### Calculated net spin moment per atom outside the frozen 4f shells, formation energy and volume per atom of crystals that contain iron

For 20 crystals that contain iron I computed the net spin moment per atom outside the frozen 4f shells, formation energy and volume per atom with PBE in VASP 6.6.1. The table gives the results.

\begin{tabular}{lrrrr}
\hline
crystal & structure & net moment per atom, without frozen 4f (μB) & formation energy (eV/atom) & volume per atom (Å³) \\
\hline
ErFeB4 & Pbam & 0.0 & -0.64 & 9.3 \\
ErFe4C & P6/mmm & 1.1 & -0.13 & 12.4 \\
Er2Mn17Fe4 & I4/mmm & 0.7 & 0.24 & 13.1 \\
Dy2Fe15Co2 & R-3m & 1.9 & -0.01 & 13.3 \\
SmYFe17 & R3m & 2.0 & 0.01 & 13.6 \\
Nd3Fe4Ni9B2 & P6/mmm & 0.7 & -0.27 & 13.6 \\
PrFe4P6 & C2/c & 0.0 & -0.43 & 14.1 \\
HoFe4Ge2 & P4\_2/mnm & 0.6 & -0.30 & 14.1 \\
Sm4Fe3B6 & R-3m & 0.2 & -0.34 & 14.3 \\
Sm2In2Fe15 & R-3m & 1.7 & 0.07 & 14.5 \\
Pr2Cr3Fe12Sn2 & R-3m & 1.1 & 0.15 & 14.9 \\
Pr3AlFeNi7 & P6\_3/mmc & 0.3 & -0.27 & 15.9 \\
Ho6Fe16Pd7 & Fm-3m & 1.4 & -0.15 & 16.2 \\
Tb3Fe4Si4 & Immm & 0.0 & -0.54 & 16.5 \\
Ho3Fe4Ge4 & Immm & 0.0 & -0.50 & 17.1 \\
Er2Fe2RhSn5 & Ibam & 0.3 & -0.32 & 20.8 \\
DyFeSn & Pnma & 0.0 & -0.34 & 21.3 \\
NdFe6Te8 & R-3 & 0.9 & -0.42 & 22.6 \\
Nd3CrFeSe7 & P6\_3 & 0.0 & -1.55 & 24.8 \\
Dy18MnFe2Bi6 & Amm2 & 0.0 & -0.42 & 28.2 \\
\hline
\end{tabular}

The formation energy ranges from −1.55 eV/atom for Nd3CrFeSe7 to 0.24 eV/atom for Er2Mn17Fe4. Most crystals with a larger net spin moment per atom outside the frozen 4f shells also have a higher formation energy. One exception is Ho6Fe16Pd7: its net spin moment per atom outside the frozen 4f shells is larger than that of Er2Mn17Fe4 (1.4 μB against 0.7 μB), yet its formation energy is lower (−0.15 eV/atom against 0.24 eV/atom). Taking the 3 crystals that contain neodymium separately, I get a mean formation energy of −0.75 eV/atom. The other crystals average −0.23 eV/atom.